Results for crystals of four elements: density of states near the Fermi level, maximum atomic spin moment and degree of spin polarisation near the Fermi level

The table lists the density of states near the Fermi level, maximum atomic spin moment and degree of spin polarisation near the Fermi level of 6 crystals of four elements, calculated with PBE in SIESTA 5.4.2. The geometries used here come from an earlier relaxation with LDA. No calculation is needed for the mean atomic mass, which follows from the formula.

```
crystal      structure  mean atomic mass (u)  DOS within 0.2 eV of the Fermi level (states/eV per atom)  max. spin moment of an atom (μB)  degree of spin polarisation (%)
TaMnAlRu         F-43m                    91                                                      0.811                             0.847                             78.8
La2Co3AuSi4      P-4m2                    76                                                      0.675                             1.052                             10.1
Sr2TiMnSe6       Fm-3m                    75                                                      0.438                             3.289                             27.7
Hf2NbCr2N5         R3m                    62                                                      0.316                             2.189                              4.5
CaRu2PbO6        I-42m                    55                                                      0.692                             0.302                             36.1
HfTiFe2O6           R3                    43                                                      0.493                             3.468                             51.1
```

Sorting by density of states near the Fermi level shows a tendency: a higher density of states near the Fermi level is usually paired with a smaller maximum atomic spin moment. Compare HfTiFe2O6 and Hf2NbCr2N5. The density of states near the Fermi level is 0.493 states/eV per atom for HfTiFe2O6 and 0.316 states/eV per atom for Hf2NbCr2N5, and the maximum atomic spin moment is 3.468 μB for HfTiFe2O6 and 2.189 μB for Hf2NbCr2N5. The crystal with the higher density of states near the Fermi level thus has the larger maximum atomic spin moment, against the tendency. The extremes of maximum atomic spin moment are 3.468 μB for HfTiFe2O6 and 0.302 μB for CaRu2PbO6.